This table holds Young's modulus and formation energy of 7 crystals of space group Pm-3m that contain oxygen. None of it is measured. I calculated everything with PBE in Quantum ESPRESSO.

```
crystal	Young's modulus (GPa)	formation energy (eV/atom)
Sr3SnO	85	-1.5117
Ba3CdO4	86	-2.0202
CaMg3O4	237	-2.6086
Mg3CdO4	208	-2.1351
Mg3ZnO4	250	-2.3405
Zn3CdO4	144	-1.1105
Sr4SeO3	104	-2.2515
```

The formation energy ranges from -2.6086 eV/atom for CaMg3O4 to -1.1105 eV/atom for Zn3CdO4. Where the Young's modulus is higher, the formation energy is mostly lower. One exception: Zn3CdO4 has a higher Young's modulus than Ba3CdO4, 144 GPa against 86 GPa, but its formation energy is higher, -1.1105 eV/atom against -2.0202 eV/atom. 3 crystals contain magnesium. Their formation energy averages -2.3614 eV/atom, against -1.7235 eV/atom for the remaining ones.